Films that contain zirconium: surface energy, electron affinity and minimum direct gap

The surface energy, electron affinity and minimum direct gap below were calculated for 9 films that contain zirconium with PBE, using Quantum ESPRESSO.

<table>
<tr><th>crystal</th><th>crystal structure</th><th>film</th><th>surface energy (J/m²)</th><th>electron affinity (eV)</th><th>minimum direct gap (eV)</th></tr>
<tr><td>ZrSiO4(110)</td><td>I4_1/amd</td><td>7.1 Å</td><td>1.12</td><td>3.649</td><td>4.2</td></tr>
<tr><td>Li2ZrO3(010)</td><td>C2/c</td><td>9.1 Å</td><td>2.18</td><td>2.392</td><td>3.2</td></tr>
<tr><td>Sr2ZrTiO6(100)</td><td>I4/m</td><td>8.5 Å</td><td>0.97</td><td>3.071</td><td>2.9</td></tr>
<tr><td>ZrTiPb2O6(010)</td><td>Amm2</td><td>8.0 Å</td><td>0.59</td><td>2.512</td><td>2.7</td></tr>
<tr><td>CaZrSb2(11-20)</td><td>R-3m</td><td>4.2 Å</td><td>0.65</td><td>3.705</td><td>1.0</td></tr>
<tr><td>ZrGeO4(100)</td><td>Cmmm</td><td>9.9 Å</td><td>0.81</td><td>6.924</td><td>0.6</td></tr>
<tr><td>ZrGeTe4(110)</td><td>Cmc2_1</td><td>11.5 Å</td><td>0.51</td><td>4.242</td><td>0.5</td></tr>
<tr><td>ZrHfNi2Sn2(11-20)</td><td>R3m</td><td>4.3 Å</td><td>1.66</td><td>3.815</td><td>0.4</td></tr>
<tr><td>Zr2NiPtSn2(11-20)</td><td>R3m</td><td>4.4 Å</td><td>1.57</td><td>3.876</td><td>0.3</td></tr>
</table>

Crystals with a larger minimum direct gap mostly have a smaller electron affinity. Compare ZrSiO4(110) and ZrTiPb2O6(010): the minimum direct gap of ZrSiO4(110) is larger (4.2 eV against 2.7 eV), but its electron affinity is larger (3.649 eV against 2.512 eV).